## Fermi velocity and density of states near the Fermi level of crystals that contain antimony

For this table we took 10 crystals that contain antimony and ran WC calculations in FLEUR MaX-R8.1 to get their Fermi velocity and density of states near the Fermi level. The geometries came from an earlier relaxation with PBEsol. Unlike the other columns, the mean atomic mass needed no calculation, since the formula fixed it.

| crystal | mean Fermi velocity (×10⁵ m/s) | mean atomic mass (u) | DOS within 0.2 eV of the Fermi level (states/eV per atom) |
|---|---|---|---|
| Li3Sb (P4/mmm) | 5.451 | 35.6 | 0.5 |
| Al2SbP (P4/mmm) | 5.769 | 51.7 | 0.5 |
| GaInSbN (Pmm2) | 7.385 | 80.1 | 0.3 |
| MgPdSb (half-Heusler) | 8.195 | 84.2 | 0.4 |
| CrSb (NiAs type) | 4.495 | 86.9 | 0.6 |
| Mo2SbAs (P-6m2) | 4.721 | 97.1 | 0.6 |
| Ag3Sb (Pmm2) | 9.289 | 111.3 | 0.3 |
| AgPdSnSb (P3m1) | 8.536 | 113.7 | 0.4 |
| MgPtSb (half-Heusler) | 8.009 | 113.7 | 0.4 |
| Lu2BiSb (R-3m) | 7.603 | 170.2 | 0.2 |

As a tendency rather than a strict rule, the crystals with the higher Fermi velocities had the lower densities of states near the Fermi level. AgPdSnSb and Lu2BiSb were among the cases that broke the trend. With 8.536 ×10⁵ m/s, AgPdSnSb had a Fermi velocity that was higher than the 7.603 ×10⁵ m/s of Lu2BiSb, and still its density of states near the Fermi level of 0.4 states/eV per atom was higher than the 0.2 states/eV per atom of Lu2BiSb. For Fermi velocity, the range ran from 4.495 ×10⁵ m/s for CrSb up to 9.289 ×10⁵ m/s for Ag3Sb.